## The mean nearest-neighbour distance, density and density of states near the Fermi level of crystals that contain copper from calculation

Table 1 lists the mean nearest-neighbour distance, density and density of states near the Fermi level of 11 crystals that contain copper. I calculated all values with r2SCAN in VASP 6.6.1.

```
crystal,mean nearest-neighbour distance (Å),density (g/cm³),DOS within 0.2 eV of the Fermi level (states/eV per atom)
CdCu2Pb (Heusler),2.8646,10.248,0.29
InCuAgAu (F-43m),2.8029,11.834,0.25
Cu2AgSn (F-43m),2.7428,9.243,0.21
In2Cu (CdI2 type),2.7118,7.899,0.34
ZrAlCu2 (Heusler),2.6862,6.825,0.29
TiAl3CuPt (Amm2),2.6795,7.410,0.43
In2Cu3Ag (Amm2),2.6734,9.203,0.23
Al2CuAg (Pmm2),2.6572,6.299,0.22
Cu2AgGe (Pm),2.5667,8.979,0.26
SrCu2P2 (I4/mmm),2.5466,5.523,0.22
AlCu2 (I4/mmm),2.5212,6.933,0.22
```

On the whole, the mean nearest-neighbour distance rises with the density: where the density is higher, the mean nearest-neighbour distance is mostly larger too. I find a departure from this tendency in Cu2AgGe and ZrAlCu2. The density is 8.979 g/cm³ for Cu2AgGe and 6.825 g/cm³ for ZrAlCu2, so it is higher for Cu2AgGe, yet the mean nearest-neighbour distance of Cu2AgGe, 2.5667 Å, is smaller than the 2.6862 Å of ZrAlCu2. In this set, the mean nearest-neighbour distance is largest for CdCu2Pb and smallest for AlCu2, at 2.8646 Å and 2.5212 Å respectively.